How crystals of space group P4/mmm that contain copper compare in density and volume per atom

None of the numbers below were measured. The density and volume per atom of these 10 crystals of space group P4/mmm that contain copper were calculated with PBE in the unnamed plane-wave code. The average atomic mass comes from the chemical formula rather than from the calculations.

| crystal | density (g/cm³) | volume per atom (Å³) | mean atomic mass (u) |
|---|---|---|---|
| Cu6Au2H | 11.66 | 12.28 | 86.2 |
| NiCu5 | 8.88 | 11.73 | 62.7 |
| AlCu6 | 7.26 | 13.33 | 58.3 |
| Mg3TiCu4 | 5.02 | 15.50 | 46.9 |
| Ti3Al3Cu2 | 4.87 | 15.00 | 44.0 |
| GaCuP | 4.84 | 18.77 | 54.7 |
| YCuBP | 4.37 | 18.44 | 48.6 |
| CuS3 | 4.17 | 15.88 | 39.9 |
| CuH2 | 3.79 | 9.56 | 21.9 |
| CuH8 | 1.56 | 8.45 | 8.0 |

No crystal in the table exceeds the volume per atom of GaCuP, at 18.77 Å³, and none falls below that of CuH8, at 8.45 Å³. In this table, volume per atom and mean atomic mass show no clear connection. Averaged over the 3 crystals that contain hydrogen, the volume per atom is 10.10 Å³. Averaged over all the others, it is 15.52 Å³.